In the table that follows, 6 crystals of space group Pmmm that contain bromine are listed together with their band gap, lattice parameter c and mean nearest-neighbour distance. These values were not measured but calculated, with PBEsol in Quantum ESPRESSO.

```json
[
  {"crystal": "Y2PBrCl2", "band gap (eV)": 0.000, "c (Å)": 5.4722, "mean nearest-neighbour distance (Å)": 2.71},
  {"crystal": "CsGeI2Br", "band gap (eV)": 1.382, "c (Å)": 7.9647, "mean nearest-neighbour distance (Å)": 3.07},
  {"crystal": "CsPbI2Br", "band gap (eV)": 2.072, "c (Å)": 8.2934, "mean nearest-neighbour distance (Å)": 3.28},
  {"crystal": "CsSnI2Br", "band gap (eV)": 1.351, "c (Å)": 8.2218, "mean nearest-neighbour distance (Å)": 3.22},
  {"crystal": "NaMgHBr2", "band gap (eV)": 3.500, "c (Å)": 7.4480, "mean nearest-neighbour distance (Å)": 2.47},
  {"crystal": "CsCaI2Br", "band gap (eV)": 3.558, "c (Å)": 8.2355, "mean nearest-neighbour distance (Å)": 3.17}
]
```

Crystals with a larger mean nearest-neighbour distance tended to have a larger lattice parameter c as well. This did not hold for Y2PBrCl2 and NaMgHBr2. The mean nearest-neighbour distance of Y2PBrCl2 was larger (2.71 Å against 2.47 Å), while its lattice parameter c was smaller (5.4722 Å against 7.4480 Å). The mean nearest-neighbour distance increased step by step along the series CsGeI2Br 3.07 Å, CsSnI2Br 3.22 Å, CsPbI2Br 3.28 Å, in which one element moved down its group and nothing else changed. The values of the mean nearest-neighbour distance spanned the range between NaMgHBr2, with 2.47 Å, and CsPbI2Br, with 3.28 Å.